## Crystals of three elements, calculated mean nearest-neighbour distance and formation energy

The table lists mean nearest-neighbour distance and formation energy for 12 crystals of three elements, calculated with SevenNet-l3i5 in SevenNet. The column of mean atomic mass follows directly from each formula.

```
crystal    structure  mean atomic mass (u)  mean nearest-neighbour distance (Å)  formation energy (eV/atom)
Hf8Al3Ga        P422                   132                                2.796                     -0.3164
In2Cu3Rh3       R-3m                    91                                2.674                     -0.0769
ZrInNi4        F-43m                    73                                2.575                     -0.4062
TiCoSi4         Amm2                    37                                2.405                     -0.3798
Ti3AlN2     P6_3/mmc                    33                                2.212                     -1.4301
SrBi2O6        P-31m                    67                                2.202                     -1.3692
WMoN2         P4/mmm                    77                                2.180                      0.0936
GaInO3           R32                    47                                2.058                     -1.6524
Zn2In2O5    P6_3/mmc                    49                                2.043                     -1.4436
NbRuN2           P-6                    55                                2.035                     -0.3372
MnCoB2        P2_1/m                    34                                1.957                     -0.4272
Al3InN4         P3m1                    31                                1.926                     -0.9804
```

Crystals with a higher mean atomic mass mostly have a larger mean nearest-neighbour distance as well. Compare NbRuN2 with Ti3AlN2. With 55 u, NbRuN2 has the higher mean atomic mass (against 33 u), yet its mean nearest-neighbour distance of 2.035 Å is smaller than the 2.212 Å of Ti3AlN2. The largest mean nearest-neighbour distance belongs to Hf8Al3Ga (2.796 Å), the smallest to Al3InN4 (1.926 Å).